The table that follows reports the density of states near the Fermi level, distance to the site's neighbours and change in volume per atom of 8 point defects in crystals that contain ruthenium, each calculated with HSE12s in the unnamed code.

```
crystal   crystal structure                      defect  DOS within 0.4 eV of the Fermi level (states/eV per atom)  mean distance to neighbours (Å)  change in volume (%)
AlRu              CsCl type  Bi-doped, cell of 32 atoms                                                      0.346                            2.814                 2.920
VRu               CsCl type  Nb-doped, cell of 32 atoms                                                      0.680                            2.771                 2.083
Ti4AlRu5             P4/mmm                    12.5% Hf                                                      0.201                            2.847                 1.941
Ru                      hcp  Au-doped, cell of 36 atoms                                                      0.608                            2.705                 0.787
Mg3Sc2Ru             P4/mmm  Li-doped, cell of 54 atoms                                                      0.354                            3.155                -0.125
MnRu2Sb             Heusler  Fe-doped, cell of 32 atoms                                                      0.273                            2.643                -0.452
RuSi              CsCl type  Ag-doped, cell of 32 atoms                                                      0.197                            2.588                 1.861
BaRuO3                 R-3m  Bi-doped, cell of 30 atoms                                                      0.326                            2.090                 4.810
```

The change in volume per atom ranges from -0.452 % for Fe-doped MnRu2Sb up to 4.810 % for Bi-doped BaRuO3. No clear connection between the distance to the site's neighbours and the change in volume per atom emerges from these values.